Values of band gaps calculated for crystals that contain magnesium

Listed below are the band gaps of 16 crystals that contain magnesium, as calculated with HSE06 using the unnamed plane-wave code. Prior to these calculations, all structures had been relaxed with r2SCAN. The mean atomic mass depends only on the chemical formula and is therefore not a result of the calculations.

```
crystal	mean atomic mass (u)	band gap (eV)
MgBe3O4 (I-42m)	14	7.7
MgSiO3 (Imm2)	20	6.6
MgO (P4_2/mnm)	20	5.1
Ca2MgN2 (Cc)	26	1.9
Mg3P2 (Pn-3m)	27	1.7
MgZn2O3 (P3m1)	34	3.0
MgSiAsP (I2_12_12_1)	40	1.9
Mg2ZnCd3O6 (Cm)	46	1.8
MgCd2O3 (P3m1)	50	1.6
MgSiAs2 (I-42d)	51	1.8
LaMg3 (Fm-3m)	53	0.0
Ca2MgSe3 (Cc)	57	3.9
MgSnP (P4/nmm)	58	0.0
MgNiSb (half-Heusler)	68	0.0
BaMgAgGe2 (I-4m2)	83	0.0
MgAg2SnSe4 (I-42m)	84	1.0
```

Averaged over the 6 crystals that contain oxygen, the band gap is 4.3 eV. For the other crystals, the average is 1.2 eV. Where the band gap is larger, the mean atomic mass is mostly lower. Counter to this tendency, the mean atomic mass of Ca2MgSe3 (57 u) is higher than that of Mg3P2 (27 u), even though the band gap of Ca2MgSe3 is larger (3.9 eV vs 1.7 eV). Calculations of this kind do not show whether all of these crystals can be made, and some of them exist only on paper.